For 15 crystals of space group R3m, SIESTA calculations at the PBEsol level give the volume per atom and density shown below. The mean atomic mass is derived from the formula alone.

```
crystal       volume per atom (Å³)  mean atomic mass (u)  density (g/cm³)
Zn3Cd2Te2Se3                27.357                 91.31              5.5
NbSi6Ge2C5                  13.438                 33.34              4.1
Ag3Pd3Sn2                   16.924                110.04             10.8
LiBTe2                      23.496                 68.24              4.8
In5Sb3As2                   32.547                108.92              5.6
BeGeSb2                     25.143                 81.29              5.4
InSbSe3                     24.983                 94.70              6.3
SiC                         10.471                 20.05              3.2
TiNbCN                      10.277                 41.70              6.7
HfTaSiC                     14.473                 99.88             11.5
Zn3CdO4                     12.791                 46.57              6.0
Li3ZnSn                     16.200                 40.98              4.2
ZnCuO2                      11.460                 40.23              5.8
Si6GeSnC6                   12.415                 30.85              4.1
Al2GaIn2P5                  22.651                 50.82              3.7
```

The largest volume per atom belongs to In5Sb3As2 (32.547 Å³), the smallest to TiNbCN (10.277 Å³). As volume per atom rises, mean atomic mass mostly rises too. Against this tendency, the volume per atom of Zn3Cd2Te2Se3 exceeds that of Ag3Pd3Sn2 (27.357 Å³ against 16.924 Å³), while its mean atomic mass is lower: 91.31 u against 110.04 u. The 3 crystals that contain antimony have a mean volume per atom of 27.558 Å³. The others average 15.996 Å³.